This table contains 9 point defects in crystals that contain aluminium together with their maximum shift of a host atom, outward shift of the neighbours and defect formation energy. None of the values were taken from elsewhere, since I calculated all of them with MACE-MPA-0 in MACE.

```
crystal      crystal structure                                                                       defect  max. shift of a host atom (Å)  mean outward shift of neighbours (Å)  defect formation energy (eV)
AlGa2InO6                   R3                                    O vacancy (site 2 of 2), cell of 39 atoms                           0.28                                 0.014                         5.222
InAlN2                    P3m1                                          In-on-Al antisite, cell of 36 atoms                           0.24                                 0.214                         2.621
Al3In3SbAs5                 Cm                         As vacancy (next to 2 Al and 2 In), cell of 35 atoms                           0.67                                -0.433                         2.354
Al2GaBP3N                 Amm2                                                 Ga vacancy, cell of 31 atoms                           0.56                                 0.329                         2.031
AlGa3B2P6                   Pm                             P-on-Ga antisite (site 2 of 3), cell of 24 atoms                           0.12                                -0.038                         1.275
Al2CoNi                 P4/mmm                                                 Ni vacancy, cell of 31 atoms                           0.05                                -0.051                         1.213
Y2AlSi2                   Immm  Y-on-Al antisite, +1.5% biaxial strain in the (001) plane, cell of 35 atoms                           0.10                                 0.094                         1.057
Al2CoAg                 P4/mmm                                                 Ag vacancy, cell of 31 atoms                           0.08                                -0.054                         0.603
Al2GaN3                 Cmc2_1                                          Al-on-Ga antisite, cell of 24 atoms                           0.05                                -0.048                        -1.855
```

In general I found that a higher defect formation energy goes together with a larger maximum shift of a host atom, but not in every case. An example that breaks the pattern is the O vacancy in AlGa2InO6 compared with the As vacancy in Al3In3SbAs5. Its defect formation energy (5.222 eV) is higher than that of the As vacancy in Al3In3SbAs5 (2.354 eV), and still its maximum shift of a host atom (0.28 Å) is smaller than the 0.67 Å of the As vacancy in Al3In3SbAs5. The In-on-Al antisite in InAlN2 is another exception: its defect formation energy is higher than that of the Ga vacancy in Al2GaBP3N (2.621 eV against 2.031 eV), but its maximum shift of a host atom is smaller (0.24 Å against 0.56 Å). The defect energies are for neutral defects, with atoms taken from or added to the pure elements.